### Table of formation energy and Poisson's ratio for crystals of space group P-43m

All values in the table come from PBEsol calculations in GPAW, and they cover the formation energy and Poisson's ratio of 14 crystals of space group P-43m.

| crystal | formation energy (eV/atom) | Poisson's ratio |
|---|---|---|
| Ge5C3 | 0.5970 | 0.2168 |
| Ca4H7F | -0.9953 | 0.2249 |
| Si3Ge4Sn | 0.0585 | 0.2319 |
| Si4Ge3C | 0.2165 | 0.2401 |
| Hf4Ni4GeSn3 | -0.7035 | 0.2521 |
| Li3NbS4 | -1.1302 | 0.2681 |
| Nb4Co4Si3Ge | -0.6740 | 0.2685 |
| Nb4Co4SiGe3 | -0.6171 | 0.2715 |
| AlIn3As4 | -0.2528 | 0.2903 |
| Lu3YPt4Sb4 | -1.1865 | 0.2944 |
| Zr3HfPt4Ge4 | -1.0208 | 0.3205 |
| Mg3ZnSe4 | -1.0652 | 0.3503 |
| Mg4Se3S | -1.2609 | 0.3592 |
| Zn3CdO4 | -1.3213 | 0.3931 |

In terms of formation energy, the range runs from -1.3213 eV/atom for Zn3CdO4 up to 0.5970 eV/atom for Ge5C3. Where the Poisson's ratio is higher, the formation energy tends to be lower. Compare AlIn3As4 with Ca4H7F. The Poisson's ratio of AlIn3As4 is higher (0.2903 against 0.2249), and still its formation energy of -0.2528 eV/atom is higher than that of Ca4H7F, which is -0.9953 eV/atom. AlIn3As4 and Lu3YPt4Sb4 have nearly the same Poisson's ratio (0.2903 and 0.2944), but clearly different values of the formation energy: -0.2528 eV/atom against -1.1865 eV/atom.

Calculations of this kind don't show whether all of these crystals can actually be made, and some of them exist only on paper.